Computed density and mean nearest-neighbour distance across crystals of space group R-3m

The table below lists the density and mean nearest-neighbour distance of 12 crystals of space group R-3m, calculated with SevenNet-0 in SevenNet 0.13.0. Mean atomic masses were derived from the formulas, not obtained from the calculations.

```
crystal     density (g/cm³)  mean nearest-neighbour distance (Å)  mean atomic mass (u)
Ba4MgCdSn2             4.91                                3.651                   115
Ca2Hg3Sn               8.10                                3.184                   133
AgBiS2                 6.99                                2.817                    95
WMo                   14.21                                2.768                   140
FePt                  14.68                                2.672                   125
SiSn                   4.41                                2.484                    73
LaCo2Si                6.85                                2.465                    71
TiCr3Cu2S8             4.01                                2.307                    42
RbIF2                  4.06                                2.276                    63
Hf5CN4                13.45                                2.265                    96
LiGaO2                 4.91                                2.062                    27
CoPtO2                11.24                                1.942                    72
```

- Of all entries, FePt has the highest density at 14.68 g/cm³, while TiCr3Cu2S8 has the lowest at 4.01 g/cm³.
- As a general tendency, a higher mean atomic mass goes with a higher density in this table.
- Compare Ba4MgCdSn2 with CoPtO2. The mean atomic mass of Ba4MgCdSn2 is higher (115 u against 72 u), yet its density (4.91 g/cm³) is lower than that of CoPtO2 (11.24 g/cm³).
- Although the atoms of Ba4MgCdSn2 are heavier than those of CoPtO2, its volume per atom of 39.0 Å³, against 10.6 Å³, makes it the less dense of the two.
- The same break in the pattern appears for Ca2Hg3Sn and Hf5CN4. Ca2Hg3Sn's mean atomic mass is higher, at 133 u against 96 u, whereas Ca2Hg3Sn's density is lower, at 8.10 g/cm³ against 13.45 g/cm³.
- Why is Ca2Hg3Sn less dense than Hf5CN4 when its atoms are heavier? Each atom takes up more room, 27.4 Å³ against 11.9 Å³, and that accounts for it.
- LaCo2Si and CoPtO2 have nearly the same mean atomic mass (71 u and 72 u) but clearly different densities (6.85 g/cm³ and 11.24 g/cm³).